## Crystals of four elements: band gaps

We compute the band gaps of 8 crystals of four elements with vdW-DF-C09, using SIESTA, and collect the results in the table. A relaxation with r2SCAN+rVV10 precedes these calculations and fixes the structures. Unlike the other columns, the mean atomic mass depends only on the formula.

<table>
<tr><th>crystal</th><th>mean atomic mass (u)</th><th>band gap (eV)</th></tr>
<tr><td>Ca2GeSnF8 (P4mm)</td><td>35.29</td><td>3.8</td></tr>
<tr><td>Sr2GeSnF8 (P4mm)</td><td>43.21</td><td>3.7</td></tr>
<tr><td>Ba2GeSnF8 (P4mm)</td><td>51.50</td><td>3.6</td></tr>
<tr><td>ScGe2BiTe5 (P3m1)</td><td>115.24</td><td>0.7</td></tr>
<tr><td>GeBiSbTe4 (R3m)</td><td>130.54</td><td>0.5</td></tr>
<tr><td>NbSnPbC (R3m)</td><td>107.71</td><td>0.0</td></tr>
<tr><td>SiSnPbC (R3m)</td><td>91.50</td><td>0.0</td></tr>
<tr><td>TaSnPbC (R3m)</td><td>129.72</td><td>0.0</td></tr>
</table>

A larger band gap tends to go with a lower mean atomic mass in this set. One exception involves ScGe2BiTe5 and SiSnPbC. The band gap of ScGe2BiTe5 is larger (0.7 eV against 0.0 eV), but its mean atomic mass is higher (115.24 u against 91.50 u).

A similar exception appears for GeBiSbTe4 and NbSnPbC: the band gap of GeBiSbTe4 is larger than that of NbSnPbC (0.5 eV against 0.0 eV), but the mean atomic mass of GeBiSbTe4 is higher (130.54 u against 107.71 u). Along the series Ca2GeSnF8 3.8 eV, Sr2GeSnF8 3.7 eV, Ba2GeSnF8 3.6 eV, the band gap falls at each step down the group.